Crystals that contain nickel: calculated maximum atomic spin moment and minimum optical phonon frequency

Listed below are 11 crystals that contain nickel together with their maximum atomic spin moment and minimum optical phonon frequency. These values were obtained from calculations with PBEsol performed in the unnamed plane-wave code.

| crystal | max. spin moment of an atom (μB) | min. optical phonon at Γ (cm⁻¹) |
|---|---|---|
| Ni3Pd (P6_3/mmc) | 0.73 | 98 |
| Co2NiSn (P4/mmm) | 1.02 | 111 |
| Al2CoNi5 (I4/mmm) | 1.17 | 130 |
| Al4Co3Ni2Ru3 (P2/m) | 0.78 | 87 |
| Al2Ni5Pd (I4/mmm) | 0.29 | 102 |
| Ni7Ru (Fm-3m) | 0.78 | 128 |
| AlNi7 (I4/mmm) | 0.48 | 156 |
| Fe2NiSn (F-43m) | 2.73 | 182 |
| Fe5Co4Ni (P4/mmm) | 2.74 | 92 |
| Ni2Pt (I4/mmm) | 0.71 | 143 |
| CrNi3 (P-6m2) | 0.29 | 103 |

Of the crystals in the table, Fe2NiSn had the highest minimum optical phonon frequency, at 182 cm⁻¹, and Al4Co3Ni2Ru3 the lowest, at 87 cm⁻¹. The minimum optical phonon frequency did not follow the maximum atomic spin moment in any recognizable way among these crystals.